Below are 8 point defects in crystals that contain zirconium. The gap between filled and empty levels and maximum atomic spin moment in the table come from r2SCAN+D3(BJ) calculations run in the unnamed code. All geometries come from an earlier relaxation with r2SCAN.

```
crystal,crystal structure,defect,gap between filled and empty levels (eV),max. spin moment of an atom (μB)
Zr2HfTiO8,I-42m,"V-doped, cell of 60 atoms",1.350,0.9
ZrHfO4,I-4m2,"Zr vacancy, cell of 29 atoms",0.966,0.7
ZrHf2TiO8,I-4,"Sc-doped, cell of 24 atoms",0.000,0.1
ZrHfSi2O8,I-4m2,"Si vacancy (site 2 of 2), cell of 35 atoms",0.083,0.8
ZrTi3O8,Cmmm,"Ti vacancy (site 2 of 2), cell of 23 atoms",0.000,1.2
ZrTiP2Cl2,–,"Bi-doped, sheet, cell of 36 atoms",0.306,0.1
Zr3HfO8,I-42m,"Y-doped, cell of 48 atoms",0.000,0.1
Zr4BrN4Cl3,–,"Cl vacancy (site 1 of 2), sheet, cell of 35 atoms",0.161,0.1
```

I could not find a consistent link between the gap between filled and empty levels and the maximum atomic spin moment in these data.